### Mean nearest-neighbour distance and surface energy of films that contain zinc

The table below lists mean nearest-neighbour distance and surface energy for 10 films that contain zinc. All values are calculated, using Stillinger-Weber in LAMMPS.

```
crystal          crystal structure    film  mean nearest-neighbour distance (Å)  surface energy (J/m²)
ZnSe(110)              zinc blende  17.9 Å                               2.4546                   0.95
ZnHg4S5(11-20)                 R3m   8.3 Å                               2.4748                   0.73
Zn3Te2S(010)                    Cm  12.6 Å                               2.4738                   0.83
Zn2CdSe3(11-20)               P3m1   8.1 Å                               2.4769                   0.86
CdZnS2(11-20)                  R3m   5.9 Å                               2.3856                   1.02
Zn4CdS5(100)                 I-4m2   7.8 Å                               2.3571                   1.12
Zn5HgTe6(010)                   Cm   6.5 Å                               2.6549                   0.70
ZnCdTeSe(11-20)                R3m   6.3 Å                               2.5637                   0.64
ZnCdSe2(11-20)                P3m1   8.4 Å                               2.4933                   0.83
HgZnTe2(110)                 I-42d  13.4 Å                               2.6850                   0.56
```

If you sort by mean nearest-neighbour distance, the surface energy mostly drops as you go. A larger mean nearest-neighbour distance tends to mean a lower surface energy. Zn2CdSe3(11-20) and Zn3Te2S(010) go against this. Zn2CdSe3(11-20) has the larger mean nearest-neighbour distance of the two (2.4769 Å against 2.4738 Å), but its surface energy is higher: 0.86 J/m² against 0.83 J/m².